# Computed formation energies of crystals of three elements

The table gives formation energies of 10 crystals of three elements. These are calculated values, obtained with PBE in Quantum ESPRESSO. The mean atomic mass is not a calculated result. It follows from the formula.

```
crystal    structure  formation energy (eV/atom)  mean atomic mass (u)
Nb3VO8          Cmmm                       -2.53                 38.14
RuTeSe        Pmn2_1                       -0.31                102.55
Al6AsP5           R3                       -0.61                 32.64
Al2GaP3       Cmc2_1                       -0.56                 36.10
GaNi6Bi         Pmm2                       -0.03                 78.86
Al5Cu3Au2       C2/m                       -0.26                 71.95
TiPdSi2       P4/mmm                       -0.51                 52.61
TiCo4W         P-6m2                       -0.11                 77.91
AuGe2Pb2        Aea2                        0.06                151.33
TaAg4W3        Im-3m                        1.04                145.49
```

Crystals with a higher formation energy mostly have a higher mean atomic mass as well. Compare TiCo4W and RuTeSe. Formation energy: -0.11 eV/atom and -0.31 eV/atom. Mean atomic mass: 77.91 u and 102.55 u. So TiCo4W has the higher formation energy but the lower mean atomic mass. TaAg4W3 has the highest formation energy in the table, at 1.04 eV/atom. Nb3VO8 has the lowest, at -2.53 eV/atom.